Maximum atomic spin moment and maximum gap near the Fermi level across point defects in crystals that contain zinc

I ran 13 point defects in crystals that contain zinc through VASP at the mBJ level. The table gives their maximum atomic spin moment and maximum gap near the Fermi level. Before these runs, the structures were relaxed with a different method, r2SCAN.

| crystal | crystal structure | defect | max. spin moment of an atom (μB) | max. gap near the Fermi level (eV) |
|---|---|---|---|---|
| Ba2ZnWO6 | Fm-3m | V-doped, cell of 40 atoms | 0.15 | 2.6 |
| Mg6ZnO7 | C2/m | Sb-doped, cell of 42 atoms | 0.26 | 1.7 |
| Mg4ZnO5 | R-3m | Zn vacancy, cell of 39 atoms | 0.27 | 5.1 |
| ZnS | wurtzite | P-doped, cell of 36 atoms | 0.28 | 3.3 |
| ZnO | wurtzite | Ag-doped, cell of 36 atoms | 0.30 | 2.1 |
| Mg2Zn4Se3S3 | P3m1 | Ga-doped, cell of 36 atoms | 0.34 | 2.0 |
| Mg3ZnO4 | P3m1 | Au-doped, cell of 32 atoms | 0.35 | 2.0 |
| ZnAlGaS4 | I-4 | Bi-doped, cell of 35 atoms | 0.48 | 2.1 |
| MgZn5O6 | C222 | Zn vacancy (site 3 of 3), cell of 23 atoms | 0.51 | 1.9 |
| MgZn2O3 | P3m1 | N-doped, cell of 24 atoms | 0.63 | 2.3 |
| Zn3MoN4 | Pmn2_1 | O-doped, cell of 32 atoms | 0.72 | 2.2 |
| MgZnO2 | R3m | Mg vacancy, cell of 27 atoms | 0.72 | 2.4 |
| ZnCr2O4 | I4_1/amd | O interstitial, cell of 29 atoms | 2.73 | 3.3 |

Maximum atomic spin moment and maximum gap near the Fermi level don't seem related here. Neither one tells you much about the other. The Zn vacancy in Mg4ZnO5 has the largest maximum gap near the Fermi level, at 5.1 eV. Sb-doped Mg6ZnO7 has the smallest, at 1.7 eV.